Calculated with PBEsol in GPAW, the maximum atomic spin moment and density of states near the Fermi level of 9 films with (10-10) faces that contain antimony are collected in the table below.

```
crystal          crystal structure                     film  max. spin moment of an atom (μB)  DOS within 0.2 eV of the Fermi level (states/eV per atom)
CrPdSb2(10-10)               P-3m1                   10.6 Å                             2.875                                                       0.56
CrPtSbP(10-10)                   –    7 Å, P at the surface                             2.919                                                       0.57
CrPtSbAs(10-10)                  –   7 Å, As at the surface                             2.952                                                       0.51
CrPtBiSb(10-10)                  –   7 Å, Bi at the surface                             2.962                                                       0.53
Mn3Sb2P(10-10)                   –   10 Å, P at the surface                             2.992                                                       0.67
Mn3Sb2As(10-10)                  –  10 Å, As at the surface                             3.072                                                       0.62
MnSb(10-10)                      –  10 Å, Sb at the surface                             3.076                                                       0.68
Mn3BiSb2(10-10)                  –  10 Å, Bi at the surface                             3.128                                                       0.68
CrPtSb2(10-10)               P-3m1                    3.6 Å                             3.342                                                       0.64
```

Of the entries, 5 contain chromium, and their mean density of states near the Fermi level is 0.56 states/eV per atom, compared with 0.66 states/eV per atom for the remaining crystals. In general, a larger maximum atomic spin moment goes with a higher density of states near the Fermi level in this table. With a maximum atomic spin moment of 2.952 μB, CrPtSbAs(10-10) exceeds CrPdSb2(10-10) (2.875 μB) in this respect, yet the density of states near the Fermi level of CrPtSbAs(10-10), 0.51 states/eV per atom, is lower than that of CrPdSb2(10-10), 0.56 states/eV per atom.